### Results for point defects in crystals that contain lanthanum: maximum atomic spin moment, distance to the site's neighbours and maximum gap near the Fermi level

We calculated maximum atomic spin moment, distance to the site's neighbours and maximum gap near the Fermi level for 6 point defects in crystals that contain lanthanum. The method was r2SCAN+D3(BJ) and the program was the unnamed code. The results are collected in the table below.

<table>
<tr><th>crystal</th><th>crystal structure</th><th>defect</th><th>max. spin moment of an atom (μB)</th><th>mean distance to neighbours (Å)</th><th>max. gap near the Fermi level (eV)</th></tr>
<tr><td>La3SO3</td><td>R-3</td><td>Sb-doped, cell of 28 atoms</td><td>0.0</td><td>3.1603</td><td>0.544</td></tr>
<tr><td>Ba2LaTaO6</td><td>R-3</td><td>Zr-doped, cell of 40 atoms</td><td>0.1</td><td>2.0879</td><td>4.112</td></tr>
<tr><td>Sr2LaRuO6</td><td>R-3</td><td>Hf-doped, cell of 40 atoms</td><td>1.6</td><td>2.0950</td><td>0.587</td></tr>
<tr><td>LaGaSe2O</td><td>Pca2_1</td><td>Ge-doped, cell of 40 atoms</td><td>0.2</td><td>2.5105</td><td>0.925</td></tr>
<tr><td>BaLaAlS4</td><td>P2_1/m</td><td>Sn-doped, cell of 28 atoms</td><td>0.2</td><td>2.4774</td><td>1.427</td></tr>
<tr><td>LaYNb2O8</td><td>C2</td><td>Mo-doped, cell of 24 atoms</td><td>0.5</td><td>1.8611</td><td>2.538</td></tr>
</table>

Sb-doped La3SO3 has the largest distance to the site's neighbours in the table, 3.1603 Å. At the other end, Mo-doped LaYNb2O8 has the smallest distance to the site's neighbours, 1.8611 Å. On the whole, a larger distance to the site's neighbours goes with a smaller maximum gap near the Fermi level in this table. A few crystals may not follow this. The tendency does not hold everywhere. Take Zr-doped Ba2LaTaO6 and Mo-doped LaYNb2O8. The distance to the site's neighbours of Zr-doped Ba2LaTaO6 is 2.0879 Å and that of Mo-doped LaYNb2O8 is 1.8611 Å, so Zr-doped Ba2LaTaO6 has the larger distance to the site's neighbours. Even so, the maximum gap near the Fermi level of Zr-doped Ba2LaTaO6 is larger than that of Mo-doped LaYNb2O8, 4.112 eV compared with 2.538 eV. Although Zr-doped Ba2LaTaO6 and Hf-doped Sr2LaRuO6 agree closely in distance to the site's neighbours (2.0879 Å against 2.0950 Å), they differ clearly in maximum gap near the Fermi level. The values are 4.112 eV and 0.587 eV.